# Computed minimum direct gap and electron affinity of films that contain arsenic

The table below contains 15 films that contain arsenic. For each of them it gives the minimum direct gap and electron affinity, which were calculated with PBEsol using Quantum ESPRESSO.

| crystal | crystal structure | film | minimum direct gap (eV) | electron affinity (eV) |
|---|---|---|---|---|
| Al2SbAs(11-20) | P3m1 | 8.4 Å | 1.297 | 3.899 |
| Cd2AsBr(11-20) | P3m1 | 4.2 Å | 1.486 | 4.169 |
| Ga2InAsP2(010) | Cm | 4.0 Å | 1.820 | 3.706 |
| LiAsSe2(110) | C2/m | 10.9 Å | 0.489 | 4.625 |
| BAs(110) | – | 14 Å, As at the surface | 1.501 | 4.859 |
| Al2In2AsN3(010) | Cm | 8.8 Å | 0.658 | 4.450 |
| Al2GaAs2P(100) | Imm2 | 5.9 Å | 0.576 | 5.111 |
| GaIn2As3(010) | Cc | 12.6 Å | 0.662 | 4.228 |
| Al2InAsP2(11-20) | P3m1 | 4.0 Å | 2.062 | 3.756 |
| Al5As4P(100) | I-4 | 17.8 Å | 0.632 | 4.457 |
| Ga3AsP2(10-10) | – | 10 Å, As at the surface | 1.105 | 3.851 |
| AlGa2As2P(010) | Imm2 | 5.9 Å | 0.642 | 5.111 |
| AlIn4Sb3As2(010) | Cm | 6.7 Å | 0.569 | 4.600 |
| Ga3In3SbAs5(100) | – | 12 Å, Sb at the surface | 0.914 | 3.967 |
| NaBeAs(11-20) | P6_3/mmc | 5.7 Å | 1.253 | 3.277 |

Al2InAsP2(11-20) has the largest minimum direct gap in this set, 2.062 eV, while LiAsSe2(110) has the smallest, 0.489 eV. There is a tendency, with some exceptions, for the minimum direct gap to be smaller in crystals where the electron affinity is larger. Not every pair follows the trend. BAs(110), whose electron affinity is larger than that of GaIn2As3(010) (4.859 eV versus 4.228 eV), has a minimum direct gap of 1.501 eV, which is larger than the 0.662 eV found for GaIn2As3(010). Although Cd2AsBr(11-20) and GaIn2As3(010) are almost equal in electron affinity (4.169 eV against 4.228 eV), the minimum direct gap of Cd2AsBr(11-20) is 1.486 eV and that of GaIn2As3(010) is 0.662 eV.